Calculated volume per atom, maximum zone-centre phonon frequency without LO shift and density of crystals of space group Fm-3m that contain tungsten

Using PBEsol calculations run in GPAW 26.7.0, the volume per atom, maximum zone-centre phonon frequency without LO shift and density were determined for 6 crystals of space group Fm-3m that contain tungsten. The results are shown below.

```
crystal,volume per atom (Å³),"max. phonon at Γ, no LO shift (cm⁻¹)",density (g/cm³)
TaW3,16.08,204.9,18.92
NbW3,16.04,246.2,16.68
AgW3,15.92,167.1,17.19
NiW3,14.55,193.4,17.41
V3W,13.69,287.1,10.21
WMoO6,13.64,1022.6,5.72
```

On the whole, the volume per atom follows the density, with crystals of higher density mostly showing a larger volume per atom. A counterexample is provided by NiW3, whose density of 17.41 g/cm³ is higher than the 16.68 g/cm³ of NbW3, while its volume per atom of 14.55 Å³ is smaller than that of NbW3, which is 16.04 Å³. Density follows directly from two quantities: the mean atomic mass and the volume per atom. Dividing the first, in u, by the second, in Å³, and multiplying by 1.6605 yields the density in g/cm³. At 16.08 Å³, the volume per atom of TaW3 is largest among these crystals, and at 13.64 Å³, that of WMoO6 is smallest.